The minimum direct gap and density shown for these 17 crystals of four elements come from r2SCAN+D3(BJ) calculations run in VASP. Mean atomic masses come from the chemical formulas, not from the calculations.

```
crystal	structure	minimum direct gap (eV)	density (g/cm³)	mean atomic mass (u)
In4Bi2Te8Se	Cm	0.5	6.817	131.8
BiSb3Te4Se2	Cm	0.3	6.574	124.3
GaBiTeSe2	R3m	1.0	6.853	112.8
Cs2AgBiBr6	Fm-3m	2.7	4.935	106.2
HfPtSe2S2	Pm	1.0	7.563	99.3
PtSn2Se5S	Cm	1.3	6.449	95.5
K2Hg3Pb2S8	C2	1.3	5.305	90.1
AlIn2SbAs2	Cm	0.6	5.208	88.0
ZrHfSe2S2	P3m1	1.6	5.705	82.0
GeSnSe3S	P3m1	0.8	5.364	76.7
Cs2CdCl2F2	P4/mmm	4.5	4.091	69.6
RbCa2AsSe	I-4m2	1.1	2.650	63.9
CsAg2PS4	I-42m	2.2	4.425	63.5
Al3GaSb2P2	P-4m2	1.1	3.917	57.0
MgAlInO4	R3m	3.6	4.947	32.9
SeC2S2N2	Pnma	2.6	2.436	27.9
H4CSN2	Pnma	3.7	1.540	9.5
```

At 7.563 g/cm³, the density of HfPtSe2S2 is the highest in the table. That of H4CSN2, at 1.540 g/cm³, is the lowest. A higher density mostly goes with a higher mean atomic mass.

Compared with Cs2AgBiBr6, ZrHfSe2S2 has the higher density (5.705 g/cm³ against 4.935 g/cm³) and still the lower mean atomic mass (82.0 u against 106.2 u). Despite heavier atoms, Cs2AgBiBr6 has the lower density of the two. Its atoms take up more room, 35.7 Å³ per atom compared with 23.9 Å³ for ZrHfSe2S2, and density is mean atomic mass over volume per atom. A further exception: HfPtSe2S2 has a higher density than BiSb3Te4Se2 (7.563 g/cm³ against 6.574 g/cm³), while the mean atomic mass of HfPtSe2S2 (99.3 u) is lower than that of BiSb3Te4Se2 (124.3 u). Density equals the mean atomic mass divided by the volume per atom. For BiSb3Te4Se2 the volume per atom is 31.4 Å³, against 21.8 Å³ for HfPtSe2S2, which outweighs its heavier atoms and makes BiSb3Te4Se2 the less dense crystal. The 3 crystals that contain tellurium have a mean density of 6.748 g/cm³. The others average 4.610 g/cm³.